So what's in the table: 20 ruthenium-doped crystals, with distance to the site's neighbours and change in volume per atom for each, worked out using SevenNet-0 in SevenNet 0.13.0.

```
crystal     crystal structure                      defect  mean distance to neighbours (Å)  change in volume (%)
AlIn4P5                   R3m  Ru-doped, cell of 30 atoms                             2.28                -2.330
CoNi3Si8                Pm-3m  Ru-doped, cell of 48 atoms                             2.42                 0.736
FeCo3B2                  Fmm2  Ru-doped, cell of 36 atoms                             2.53                 1.587
AlGa4In3P8                 Pm  Ru-doped, cell of 32 atoms                             2.28                -0.710
FeCo2Si               Heusler  Ru-doped, cell of 32 atoms                             2.51                 1.067
GaInSb2                 P-4m2  Ru-doped, cell of 32 atoms                             2.58                -1.058
SrTiO3                 I4/mcm  Ru-doped, cell of 40 atoms                             2.00                 0.274
Mo                        bcc  Ru-doped, cell of 32 atoms                             2.72                -0.309
Ni                        fcc  Ru-doped, cell of 27 atoms                             2.51                 1.468
YVO4                 I4_1/amd  Ru-doped, cell of 36 atoms                             1.82                 0.981
GaMo4S8                 F-43m  Ru-doped, cell of 26 atoms                             2.56                -0.789
GaCo                CsCl type  Ru-doped, cell of 32 atoms                             2.54                 0.398
FeNi3              Cu3Au type  Ru-doped, cell of 32 atoms                             2.53                 0.625
CoNiPdSi6                P3m1  Ru-doped, cell of 36 atoms                             2.41                 1.302
BaSr2Ti3O9              P-3m1  Ru-doped, cell of 30 atoms                             2.01                 0.349
Fe2B                   I4/mcm  Ru-doped, cell of 24 atoms                             2.53                 1.020
TaCo2                P6_3/mmc  Ru-doped, cell of 36 atoms                             2.43                 0.935
NiPt3              Cu3Au type  Ru-doped, cell of 32 atoms                             2.78                 0.530
Lu2AgIrBi2                R3m  Ru-doped, cell of 24 atoms                             2.85                -0.245
Os                        hcp  Ru-doped, cell of 36 atoms                             2.75                 0.055
```

Between distance to the site's neighbours and change in volume per atom there's no clear relation in this table. The range of change in volume per atom runs from -2.330 % for Ru-doped AlIn4P5 up to 1.587 % for Ru-doped FeCo3B2.